**Calculated density and volume per atom for crystals of space group Cmmm**

We calculated the density and volume per atom of 9 crystals of space group Cmmm with PBE, using VASP, and collected the results in the table below. Values of the mean atomic mass were taken from the formula of each crystal rather than from the calculations.

\begin{tabular}{lrrr}
\hline
crystal & mean atomic mass (u) & density (g/cm³) & volume per atom (Å³) \\
\hline
Zr5N & 78.35 & 5.72 & 22.7 \\
Be3OsC2 & 40.21 & 8.22 & 8.1 \\
CsBe6C3 & 22.30 & 2.15 & 17.2 \\
CsH5 & 22.99 & 2.99 & 12.8 \\
GeSn5 & 111.03 & 6.94 & 26.6 \\
WTeS4 & 73.28 & 5.33 & 22.8 \\
CdH2 & 38.14 & 3.24 & 19.6 \\
NbTeS4 & 58.12 & 4.11 & 23.5 \\
Ni3Mo2Si & 66.01 & 7.58 & 14.5 \\
\hline
\end{tabular}

The calculations placed Be3OsC2 at the top of the range in density, with 8.22 g/cm³, and CsBe6C3 at the bottom, with 2.15 g/cm³. Crystals with a higher density mostly showed a higher mean atomic mass as well. The tendency did not hold for Be3OsC2 compared with Zr5N: with a higher density (8.22 g/cm³ against 5.72 g/cm³), Be3OsC2 had a lower mean atomic mass, 40.21 u against 78.35 u. The comparison of Zr5N and Be3OsC2 showed that the heavier atoms of Zr5N were outweighed by the room they occupied. Its volume per atom was 22.7 Å³, against 8.1 Å³, and since density is mean atomic mass divided by volume per atom, Zr5N was the less dense of the two.